**Worked example: net spin moments per atom of crystals of three elements**

In this example, 8 crystals of three elements are compared. Their net spin moments per atom were calculated with LDA+U, using GPAW 26.7.0. The structures were not relaxed in these calculations. They had already been relaxed with PBE. Unlike the other values, the mean atomic mass is not a calculated result. It is taken from the formula.

| crystal | structure | mean atomic mass (u) | net moment per atom (μB) |
|---|---|---|---|
| VWO4 | Cmmm | 49.8 | 0.356 |
| HfVO4 | Pmc2_1 | 48.9 | 0.167 |
| HfV3O8 | C2/m | 38.3 | 0.250 |
| Cr2TeO6 | P4_2/mnm | 36.4 | 0.667 |
| Ga2FeF9 | P-3m1 | 30.5 | 0.417 |
| MgNiO2 | R-3m | 28.7 | 0.500 |
| Li3CuF6 | R-3 | 19.8 | 0.200 |
| Li4CoF7 | F-43m | 18.3 | 0.333 |

A clear link between mean atomic mass and net spin moment per atom is not apparent in this set of crystals.